**Computed values for crystals of three elements: band gaps**

For 10 crystals of three elements, the band gaps were calculated with HSE06@PBE using GPAW 26.7.0, and the results are collected in the following table. Structural relaxation was done separately, with r2SCAN, before the properties were calculated. While the other quantities were calculated, the mean atomic mass is obtained simply from the formula.

| crystal | structure | mean atomic mass (u) | band gap (eV) |
|---|---|---|---|
| Pb3TeSe2 | C2/c | 151 | 0.801 |
| KInTe2 | I4/mcm | 102 | 1.697 |
| Cd2TeS | Pmn2_1 | 96 | 1.045 |
| GaAlSb2 | R3m | 85 | 0.841 |
| GeSeS | I2_12_12_1 | 61 | 2.818 |
| CsGaO2 | Fd-3m | 59 | 4.733 |
| ZnWO4 | P2/c | 52 | 4.733 |
| Al3As2P | Cm | 44 | 2.080 |
| ZnAl2S4 | I-4 | 35 | 4.291 |
| SnSiO4 | P-6m2 | 35 | 4.759 |

As a rule, though not without exceptions, the crystals whose mean atomic mass is higher are those whose band gap is smaller. The comparison of KInTe2 with GaAlSb2 runs against this pattern. Although KInTe2 has a higher mean atomic mass (102 u versus 85 u), its band gap of 1.697 eV is larger than that of GaAlSb2 (0.841 eV). Likewise, CsGaO2 has a higher mean atomic mass than Al3As2P (59 u and 44 u, respectively), and yet its band gap is larger, with 4.733 eV compared with 2.080 eV. The 3 crystals that contain oxygen have a mean band gap of 4.742 eV, compared with 1.939 eV for the others.